Band gaps for crystals that contain oxygen

Calculated values of band gaps for 14 crystals that contain oxygen follow. Method: PBE0. Program: the unnamed code. Geometries come from an earlier relaxation with PBEsol. Unlike the other columns, the mean atomic mass follows directly from the formula.

| crystal | structure | band gap (eV) | mean atomic mass (u) |
|---|---|---|---|
| NaAlO2 | R-3m | 7.5 | 20 |
| LaAlO3 | R-3c | 6.3 | 43 |
| LaYAl2O6 | I-42m | 5.9 | 38 |
| MoO3 | P2_1/c | 3.2 | 36 |
| ZrSO | P4/nmm | 2.2 | 46 |
| Sr2HfTiO6 | P4/mmm | 4.8 | 50 |
| NaNbO3 | R3c | 4.8 | 33 |
| Hf2SnO6 | Immm | 4.3 | 64 |
| Li2NbVO6 | R-3 | 3.3 | 25 |
| Li2Nb4O11 | C2/m | 5.0 | 33 |
| Na2HfZnO4 | C2/m | 5.4 | 44 |
| HfSiO4 | P2/c | 6.5 | 45 |
| LiNbO3 | R3c | 5.7 | 30 |
| Na2Nb4O11 | C2/m | 5.0 | 35 |

No trend links the mean atomic mass to the band gap among the listed crystals. Of all entries, NaAlO2 shows the largest band gap (7.5 eV) and ZrSO the smallest band gap (2.2 eV).